Density and effective electron mass of crystals of three elements

This table holds calculated density and effective electron mass for 8 crystals of three elements. The method was PBEsol, and the program was VASP.

| crystal | structure | density (g/cm³) | electron mass (mₑ) |
|---|---|---|---|
| KZnSb | P6_3mc | 3.640 | 0.04 |
| Ba3WO6 | Fm-3m | 6.739 | 0.65 |
| KAgBr2 | Pmmn | 4.489 | 0.30 |
| Cs2TeCl6 | Fm-3m | 3.551 | 0.61 |
| Al5GaAs6 | P3m1 | 3.954 | 0.11 |
| Zn3CdTe4 | P3m1 | 5.771 | 0.08 |
| LaPS4 | I-4 | 4.020 | 0.45 |
| Ca2BiCl | P3m1 | 3.941 | 0.23 |

Density ranges from 3.551 g/cm³ for Cs2TeCl6 to 6.739 g/cm³ for Ba3WO6. Density and effective electron mass show no clear relation in this table.